## Table of mean nearest-neighbour distance and formation energy for crystals of space group P1

What follows is a table of mean nearest-neighbour distance and formation energy for 9 crystals of space group P1, computed with PBE in GPAW 26.7.0. Only the mean atomic mass is not a calculated value here. It is taken from the formula of each crystal.

| crystal | mean atomic mass (u) | mean nearest-neighbour distance (Å) | formation energy (eV/atom) |
|---|---|---|---|
| SiGe2SnO8 | 35.00 | 1.739 | -1.7826 |
| HfSi2GeN4O2 | 39.53 | 1.751 | -1.3233 |
| Zr2HfGeO8 | 46.80 | 1.964 | -2.9570 |
| Al2Ga2Se3S3 | 52.65 | 2.323 | -0.7837 |
| SiGe | 50.36 | 2.411 | 0.1808 |
| AlGa2As2P | 57.87 | 2.438 | -0.4119 |
| AlGaIn2Se3S3 | 65.94 | 2.485 | -0.5813 |
| Si3Ge2Sn3 | 73.21 | 2.511 | 0.2490 |
| In4TeSeS4 | 79.41 | 2.623 | -0.4443 |

As a rough guide, the crystals whose mean nearest-neighbour distance is larger are mostly also the ones whose formation energy is higher. The tendency does not hold for AlGaIn2Se3S3 and SiGe. Although AlGaIn2Se3S3 has a larger mean nearest-neighbour distance (2.485 Å against 2.411 Å), its formation energy (-0.5813 eV/atom) is lower than that of SiGe (0.1808 eV/atom).